**Results for elemental crystals: Fermi velocity and elastic constant C11**

Every value in the table below is a calculated one: GPAW 26.7.0 was used with r2SCAN+D3(BJ) to obtain the Fermi velocity and elastic constant C11 of 6 elemental crystals.

```
crystal  structure  mean Fermi velocity (×10⁵ m/s)  C11 (GPa)
Tl             hcp                           11.55      37.03
Cd             hcp                           14.50     138.52
Ag             bcc                           14.29     105.25
Li             bcc                            9.27      15.01
Na             bcc                           11.29       9.23
Ca             fcc                            4.57      23.85
```

The elastic constant C11 ranges from 9.23 GPa for Na up to 138.52 GPa for Cd. Crystals with a higher elastic constant C11 tend to have a higher Fermi velocity as well, although the trend is not strict. Look at Ca and Na to see that the rule is not strict: Ca has a higher elastic constant C11 (23.85 GPa against 9.23 GPa), but a lower Fermi velocity (4.57 ×10⁵ m/s against 11.29 ×10⁵ m/s).